## Results of a calculation of effective electron mass and longitudinal speed of sound for crystals that contain phosphorus

In a series of unnamed-code calculations with PBEsol, the effective electron mass and longitudinal speed of sound were determined for 9 crystals that contain phosphorus, and the table summarizes the outcome.

| crystal | electron mass (mₑ) | longitudinal speed of sound (km/s) |
|---|---|---|
| Zn3In3As2PTe3 (Cm) | 0.034 | 3.98 |
| Al2In2SbAsP2 (Pmm2) | 0.099 | 4.92 |
| Ga7As6P (R3) | 0.037 | 5.04 |
| Cd2SiSnP4 (I-4) | 0.110 | 5.14 |
| Sr3Si2P4 (C2/c) | 0.391 | 5.37 |
| Al5SbAs3P (R3m) | 0.325 | 5.76 |
| Al3In2AsP4 (R3m) | 0.347 | 5.83 |
| AlInP2 (I-42d) | 0.335 | 5.87 |
| Ga2BP3 (Cmc2_1) | 0.303 | 7.12 |

The effective electron mass spans a range from 0.034 mₑ for Zn3In3As2PTe3 up to 0.391 mₑ for Sr3Si2P4. The longitudinal speed of sound and the effective electron mass broadly rise together: crystals whose longitudinal speed of sound is higher usually also have a larger effective electron mass. Not all crystals follow the trend, as Ga2BP3 and Sr3Si2P4 show. The longitudinal speed of sound is higher for Ga2BP3 (7.12 km/s versus 5.37 km/s), but the effective electron mass of Ga2BP3, 0.303 mₑ, is smaller than that of Sr3Si2P4, 0.391 mₑ.